# Table of defect formation energy and maximum shift of a host atom for point defects in crystals that contain sulfur

The table below collects the defect formation energy and maximum shift of a host atom for 11 point defects in crystals that contain sulfur. Every value comes from a PBE+D3(BJ) calculation carried out in VASP.

| crystal | crystal structure | defect | defect formation energy (eV) | max. shift of a host atom (Å) |
|---|---|---|---|---|
| Mo4Te3SeS4 | P3m1 | Te vacancy (site 1 of 3), cell of 35 atoms | 2.1 | 0.04 |
| TaS2 | R-3m | S vacancy (site 1 of 2), cell of 23 atoms | 3.4 | 0.08 |
| NbWTeS3 | P3m1 | S vacancy (site 2 of 3), cell of 23 atoms | 2.8 | 0.14 |
| WMo3Se2S6 | P-6m2 | S-on-Mo antisite (site 2 of 2), cell of 36 atoms | 5.7 | 0.09 |
| TaNbPdS6 | Cm | Pd interstitial, cell of 28 atoms | 0.0 | 0.11 |
| Pt2Se3S | P3m1 | Se vacancy (site 1 of 3), cell of 23 atoms | 2.1 | 0.07 |
| Sb4Te5S | P1 | Sb vacancy (site 1 of 4), cell of 29 atoms | 1.5 | 0.23 |
| NbSnS4 | P3m1 | Nb vacancy, cell of 23 atoms | 4.7 | 0.56 |
| PtS2 | CdI2 type | Pt interstitial, cell of 28 atoms | 4.1 | 0.36 |
| Pt3Se5S | P3m1 | Pt-on-S antisite, cell of 36 atoms | 1.0 | 0.12 |
| ZrSnS4 | P2/m | S vacancy (next to 1 Sn and 2 Zr), cell of 23 atoms | 1.7 | 0.39 |

There is no evident connection between the maximum shift of a host atom and the defect formation energy of the crystals listed here.